Results for films that contain gallium: surface energy and mean nearest-neighbour distance

In this experiment the surface energy and mean nearest-neighbour distance of 9 films that contain gallium were computed with PET-MAD-S 1.6+D3(BJ), and UPET 0.3.1 was used for all runs. The table collects the results.

```
crystal            crystal structure    film  surface energy (J/m²)  mean nearest-neighbour distance (Å)
GaAlP2(11-20)                   P3m1   7.7 Å                  1.018                                 2.32
GaInSb2(11-20)                  P3m1   6.7 Å                  0.567                                 2.68
GaAs(110)                zinc blende  10.0 Å                  0.829                                 2.43
Al2GaBSb2As2(010)                 Cm   6.0 Å                  0.844                                 2.31
GaRu2P(100)                     P2_1  14.1 Å                  2.655                                 2.32
Al3GaAsP3(11-20)                 R3m   3.9 Å                  0.874                                 2.30
AlGaSe3(010)                      Cm   5.7 Å                  0.300                                 2.36
GaAlAs2(010)                      Cm  10.0 Å                  0.842                                 2.43
GaIn2As3(100)                   Imm2   4.3 Å                  0.600                                 2.47
```

As a rule, where the mean nearest-neighbour distance is larger, the surface energy is lower. The mean nearest-neighbour distance of GaRu2P(100) is larger than that of Al3GaAsP3(11-20), 2.32 Å compared with 2.30 Å, and still its surface energy is higher: 2.655 J/m² for GaRu2P(100), 0.874 J/m² for Al3GaAsP3(11-20).

The tendency is broken by GaIn2As3(100) and AlGaSe3(010) as well. Here the larger mean nearest-neighbour distance belongs to GaIn2As3(100), 2.47 Å as opposed to 2.36 Å, whereas the surface energy is higher for GaIn2As3(100) (0.600 J/m²) than for AlGaSe3(010) (0.300 J/m²). Al2GaBSb2As2(010) and GaRu2P(100) sit almost level in mean nearest-neighbour distance (2.31 Å and 2.32 Å), while their surface energy values, 0.844 J/m² and 2.655 J/m², are well apart.